Calculated values for germanium-doped crystals, change in volume per atom and substitution energy

For 9 germanium-doped crystals we calculated the change in volume per atom and substitution energy with PBEsol, using VASP 6.6.1. The results are collected in the table below.

| crystal | crystal structure | defect | change in volume (%) | substitution energy (eV) |
|---|---|---|---|---|
| AlGa3P4 | P-42m | Ge-doped, +2.4% biaxial strain in the (001) plane, cell of 32 atoms | 0.4 | 1.68 |
| Ga4AsP3 | R3m | Ge-doped, cell of 32 atoms | 0.8 | 1.52 |
| InAg6Sn | P4/mmm | Ge-doped, cell of 32 atoms | -0.5 | 0.61 |
| TiO2 | P4_2/mnm | Ge-doped, cell of 24 atoms | -1.0 | 4.29 |
| AlInSbP | Pmm2 | Ge-doped, cell of 32 atoms | 0.7 | 1.04 |
| Al4CuRu | R-3m | Ge-doped, cell of 24 atoms | -0.3 | -0.03 |
| Li6Tl5Cd | P3m1 | Ge-doped, cell of 36 atoms | -1.4 | 0.08 |
| CsBi2 | cubic Laves | Ge-doped, cell of 24 atoms | -1.8 | 0.71 |
| GaIn3S6 | R3 | Ge-doped, cell of 30 atoms | -0.8 | 1.19 |

Of the crystals listed, Ge-doped TiO2 has the highest substitution energy (4.29 eV) and Ge-doped Al4CuRu has the lowest substitution energy (-0.03 eV). The substitution energy and the change in volume per atom of these crystals do not follow each other in any clear way. We consider neutral defects only, and the energies assume atoms are exchanged with the pure elements.